Films that contain oxygen, band gap and electron affinity

Below are band gap and electron affinity for 14 films that contain oxygen. The values were computed with r2SCAN, using the unnamed plane-wave code. All crystal structures come from a prior relaxation with PBEsol.

| crystal | crystal structure | film | band gap (eV) | electron affinity (eV) |
|---|---|---|---|---|
| Sr2ZrHfO6(100) | I4/m | 5.7 Å | 4.230 | 1.273 |
| Y2O3(100) | C2/m | 18.2 Å | 4.144 | 1.255 |
| HfTiO4(001) | P2/c | 5.1 Å | 3.356 | 2.980 |
| CdTiO3(10-11) | R-3 | 17.3 Å | 3.306 | 3.123 |
| LaLuY2O6(11-20) | P3m1 | 7.4 Å | 3.223 | 1.154 |
| Mg3ZnO4(110) | P4/mmm | 6.3 Å | 2.922 | 2.002 |
| MgZnO2(11-20) | P3m1 | 8.2 Å | 2.459 | 3.319 |
| GdGa2InO6(100) | – | 13 Å, Gd at the surface | 2.353 | 3.890 |
| Ca3CdO4(110) | P4/mmm | 4.8 Å | 2.340 | 1.870 |
| ZrTiPb2O6(010) | Amm2 | 4.0 Å | 1.745 | 3.443 |
| WTeO6(10-10) | R-3 | 4.4 Å | 1.510 | 7.603 |
| Zn3CdO4(11-20) | P3m1 | 6.6 Å | 1.478 | 4.635 |
| TiWO4(100) | Imm2 | 4.0 Å | 0.732 | 3.898 |
| TiCrO4(100) | Pmn2_1 | 7.3 Å | 0.170 | 5.910 |

As a tendency, band gap is smaller in crystals whose electron affinity is larger. One exception: CdTiO3(10-11), with electron affinity 3.123 eV, has a band gap of 3.306 eV, while Ca3CdO4(110), with electron affinity 1.870 eV, has 2.340 eV. So CdTiO3(10-11) has the larger electron affinity but its band gap is larger.